This table holds calculated minimum direct gap and electronic permittivity for 15 crystals of four elements. The method was PBE, run in Quantum ESPRESSO. All structures had first been relaxed with PBEsol. Unlike the other columns, the mean atomic mass is fixed by the formula. It was not calculated.

| crystal | structure | mean atomic mass (u) | minimum direct gap (eV) | electronic relative permittivity |
|---|---|---|---|---|
| YScGaN3 | P3m1 | 40.93 | 1.798 | 9.6 |
| YScInN3 | P3m1 | 48.45 | 2.041 | 9.2 |
| LaMg2Te3F | P-6m2 | 84.19 | 1.456 | 8.7 |
| BaSrTi2O6 | Amm2 | 41.67 | 2.322 | 6.1 |
| NaLiNb2O6 | R3 | 31.17 | 3.211 | 5.3 |
| Ba2ZrHfO6 | Fm-3m | 64.04 | 3.460 | 4.7 |
| Ba2LaTaO6 | Fm-3m | 69.05 | 3.606 | 4.6 |
| Ba2YTaO6 | Fm-3m | 64.05 | 3.527 | 4.6 |
| Mg4SiPbO8 | F-43m | 32.89 | 1.845 | 3.9 |
| Na2LiAlH6 | Fm-3m | 8.60 | 2.879 | 3.6 |
| Mg4TiSiO8 | F-43m | 21.51 | 4.698 | 3.4 |
| Mg4SiGeO8 | F-43m | 23.28 | 4.030 | 3.2 |
| KAlMo2O8 | P-3m1 | 32.16 | 3.973 | 3.1 |
| Cs2AlAgF6 | Fm-3m | 51.47 | 3.522 | 2.6 |
| K2NaAlF6 | Fm-3m | 24.22 | 7.178 | 2.0 |

The electronic permittivity tends to fall as the minimum direct gap rises. It is mostly lower where the minimum direct gap is larger. NaLiNb2O6 is an exception. Its minimum direct gap is larger than that of Mg4SiPbO8, 3.211 eV against 1.845 eV. Yet its electronic permittivity is higher, 5.3 against 3.9. Mg4TiSiO8 and Cs2AlAgF6 form another exception. Mg4TiSiO8 has the larger minimum direct gap, 4.698 eV against 3.522 eV. Its electronic permittivity is nonetheless higher, 3.4 against 2.6. Averaged over the 3 crystals that contain yttrium, the electronic permittivity is 7.8. Averaged over the others, it is 4.3. For YScGaN3, the electronic permittivity is 9.6. No other crystal here reaches that. At the other end stands K2NaAlF6, with 2.0.